Crystals that contain selenium: calculated density and volume per atom

The density and volume per atom shown here for 12 crystals that contain selenium were not measured but calculated, with SOGGA as implemented in VASP 6.6.1. Unlike the other columns, the mean atomic mass was derived from the formula of each crystal rather than calculated.

```
crystal	structure	density (g/cm³)	volume per atom (Å³)	mean atomic mass (u)
Mg3BeSe4	P-43m	3.525	23.424	49.7
CdSe	zinc blende	5.688	27.935	95.7
BeSe	zinc blende	4.354	16.777	44.0
Cu2HgSnSeS3	Cm	6.039	21.364	77.7
Ti5Se4	I4/m	5.925	17.290	61.7
SeO3	R-3c	5.461	9.651	31.7
MgCdSe2	Cm	4.543	26.925	73.7
Hg3Se2S	P3m1	7.976	27.472	132.0
AlInSe2	P4/mmm	5.666	21.960	74.9
Lu4SeS3	Pm-3m	9.437	19.245	109.4
Sn3Te2Se	P-3m1	6.625	28.838	115.1
Cu2HgSnSe4	I-42m	6.623	23.889	95.3
```

The largest volume per atom in the table was found for Sn3Te2Se (28.838 Å³), the smallest for SeO3 (9.651 Å³). The mean atomic mass and the volume per atom tended to rise together: where the mean atomic mass was higher, the volume per atom was usually larger as well. An exception to this tendency was Lu4SeS3: its mean atomic mass was higher than that of MgCdSe2 (109.4 u against 73.7 u), yet its volume per atom was smaller (19.245 Å³ against 26.925 Å³).